Computed values for crystals that contain tellurium: density and mean nearest-neighbour distance

The density and mean nearest-neighbour distance of 8 crystals that contain tellurium are shown below. They were computed with VASP at the PBEsol level. The mean atomic mass depends only on the formula. The calculations do not affect it.

```
crystal	structure	mean atomic mass (u)	density (g/cm³)	mean nearest-neighbour distance (Å)
Zn2BeTe3	Imm2	87.1	5.6	2.498
ZnTe	R3m	96.5	5.7	2.626
Cd4Hg4Te7Se	P3m1	139.0	6.9	2.765
ZrSiTe	P4/nmm	82.3	6.6	2.770
CdTe	P3_121	120.0	6.6	2.836
InSb2AsTe4Se2	Imm2	110.2	6.7	2.918
SrCa2Te3	C2/m	91.8	4.6	3.170
LaTe2	Pma2	131.4	7.1	3.211
```

The mean atomic mass and the density tend to rise together. A higher mean atomic mass usually goes with a higher density. SrCa2Te3 goes against this tendency when set beside ZrSiTe. Its mean atomic mass is higher (91.8 u against 82.3 u). Its density is lower (4.6 g/cm³ against 6.6 g/cm³).

The lower density of SrCa2Te3 compared with ZrSiTe comes from the space its atoms occupy. The volume per atom is 32.9 Å³ for SrCa2Te3 and 20.8 Å³ for ZrSiTe. This outweighs the heavier atoms of SrCa2Te3. Of the crystals in the table, LaTe2 has the highest density, at 7.1 g/cm³. SrCa2Te3 has the lowest, at 4.6 g/cm³.